# Calculated mean nearest-neighbour distance, band gap and density of states near the Fermi level of films that contain strontium

We calculated the mean nearest-neighbour distance, band gap and density of states near the Fermi level of 16 films that contain strontium with PBE, using Quantum ESPRESSO 7.5, and list them in the following table.

| crystal | crystal structure | film | mean nearest-neighbour distance (Å) | band gap (eV) | DOS within 0.2 eV of the Fermi level (states/eV per atom) |
|---|---|---|---|---|---|
| Sr2CuO3(100) | Immm | 7.1 Å | 2.077 | 0.00 | 0.3 |
| Sr2VO4(001) | I4/mmm | 19.2 Å | 2.120 | 0.00 | 0.4 |
| SrCo2SeC(100) | I4mm | 5.4 Å | 2.136 | 0.00 | 0.6 |
| Sr2CuBr2O2(100) | I4/mmm | 4.0 Å | 2.369 | 0.00 | 0.2 |
| Sr2N(11-20) | R-3m | 5.8 Å | 2.389 | 0.00 | 0.6 |
| SrZnPdSi2(100) | I-4m2 | 4.3 Å | 2.530 | 0.00 | 0.5 |
| SrPd2As2(100) | I4/mmm | 4.4 Å | 2.594 | 0.00 | 0.5 |
| SrPtSi(001) | P2_13 | 13.1 Å | 2.601 | 0.00 | 0.5 |
| SrSi2(110) | I4_1/amd | 4.7 Å | 2.616 | 0.00 | 0.4 |
| Sr2Ca3Si10(11-20) | – | 10 Å, Sr at the surface | 2.631 | 0.00 | 0.2 |
| SrZrAl2Ge2(010) | Imm2 | 8.5 Å | 2.647 | 0.00 | 0.5 |
| SrHfZn2(110) | P4/mmm | 9.8 Å | 2.902 | 0.00 | 0.8 |
| Sr2Pb3(100) | P4/mbm | 8.4 Å | 3.276 | 0.00 | 0.7 |
| SrLaBi(100) | I4/mmm | 4.9 Å | 3.371 | 0.00 | 2.1 |
| Ba3SrBi2(100) | Immm | 8.0 Å | 3.600 | 0.00 | 0.7 |
| K2Ba3Sr3(11-20) | R3m | 10.6 Å | 4.209 | 0.00 | 1.4 |

K2Ba3Sr3(11-20) has the largest mean nearest-neighbour distance (4.209 Å) and Sr2CuO3(100) the smallest mean nearest-neighbour distance (2.077 Å). A higher density of states near the Fermi level mostly goes with a larger mean nearest-neighbour distance, though not in every case.

SrCo2SeC(100) runs against this trend: its density of states near the Fermi level is higher than that of Sr2Ca3Si10(11-20) (0.6 states/eV per atom against 0.2 states/eV per atom), yet its mean nearest-neighbour distance is smaller (2.136 Å against 2.631 Å). Sr2N(11-20) and SrSi2(110) likewise deviate from the trend. With 0.6 states/eV per atom, the density of states near the Fermi level of Sr2N(11-20) is higher than the 0.4 states/eV per atom of SrSi2(110), but the mean nearest-neighbour distance of Sr2N(11-20) is smaller: 2.389 Å against 2.616 Å.